Using SevenNet-l3i5 in SevenNet, we calculated the density, formation energy and volume per atom of 9 crystals that contain strontium, which the table below summarizes.

```
crystal       structure  density (g/cm³)  formation energy (eV/atom)  volume per atom (Å³)
SrCu2Ge2         I4/mmm              6.3                       -0.37                 18.90
BaSrTi2Se6       P4/mmm              5.1                       -1.39                 25.95
Sr2ZrRuO6        P4/mmm              5.6                       -2.46                 13.64
Sr2TiSnO6          P4mm              5.5                       -2.66                 13.21
SrMg2CO            P3m1              3.4                       -0.74                 16.00
SrCaHfTiO6         Pmm2              5.6                       -3.22                 13.32
SrCdS2O8           Amm2              3.9                       -1.78                 13.97
Ba2SrHfTi2O9       P3m1              6.4                       -3.19                 13.47
SrSnO3             Imma              6.1                       -2.21                 13.79
```

SrCu2Ge2 has the highest formation energy in the table, and SrCaHfTiO6 has the lowest formation energy. A higher formation energy is, in most cases, accompanied by a larger volume per atom. The trend does not hold for SrCu2Ge2 and BaSrTi2Se6. Although the formation energy of SrCu2Ge2 is higher (-0.37 eV/atom compared with -1.39 eV/atom), its volume per atom is smaller, at 18.90 Å³ against 25.95 Å³. The 4 crystals that contain titanium have a mean formation energy of -2.62 eV/atom, compared with -1.51 eV/atom for the others.